Comparing crystals of space group Amm2 by band gaps

For 12 crystals of space group Amm2, we calculated the band gaps with PBE, using GPAW 26.7.0, and gathered the results in the table. Before these calculations, the structures had been relaxed with r2SCAN. Unlike the other properties, the mean atomic mass needs no calculation beyond simple arithmetic, since it comes straight from the formula.

```
crystal,band gap (eV),mean atomic mass (u)
Hf2Ru3MoSi3,0.000,93.38
Zr3HfSe8,0.379,90.33
PbZrO3,2.658,69.28
Ga3AlAs4,0.756,66.98
SrHf2SnO6,3.434,65.93
BaZr2PbO6,3.439,62.30
Zr3HfS8,0.853,59.05
Ba2TiSnO6,2.000,53.72
Ba3ZrTi2O9,2.602,49.53
Zr3HfO8,4.142,48.35
Ti3MoSi8,0.000,38.69
Ti3VSi8,0.000,34.94
```

Sorting the crystals by mean atomic mass does not bring any clear order to their band gaps.